This table collects calculated Fermi velocity, mean nearest-neighbour distance, density of states near the Fermi level and basal-plane Drude plasma energy for 6 crystals of two elements. The method throughout is PBEsol, and the program is SIESTA 5.4.2.

```
crystal,mean Fermi velocity (×10⁵ m/s),mean nearest-neighbour distance (Å),DOS within 0.2 eV of the Fermi level (states/eV per atom),basal-plane Drude plasma energy (eV)
MgAu (P4/nmm),10.01,2.739,0.3,8.1
ScC2 (P6/mmm),6.62,1.886,0.3,6.9
MoP (WC type),6.32,2.444,0.4,5.3
ScP2 (P6/mmm),8.23,2.525,0.5,8.6
PdTe2 (CdI2 type),6.80,2.722,0.5,6.0
AsTe2 (CdI2 type),10.20,2.944,0.6,9.1
```

Among these crystals the basal-plane Drude plasma energy is highest for AsTe2 and lowest for MoP, with values of 9.1 eV and 5.3 eV. As a rule, crystals with a higher basal-plane Drude plasma energy also have a higher Fermi velocity, though the tendency is not strict. Compare ScC2 with PdTe2: the basal-plane Drude plasma energy of ScC2 is higher (6.9 eV against 6.0 eV), while its Fermi velocity is lower (6.62 ×10⁵ m/s against 6.80 ×10⁵ m/s). This runs against the tendency.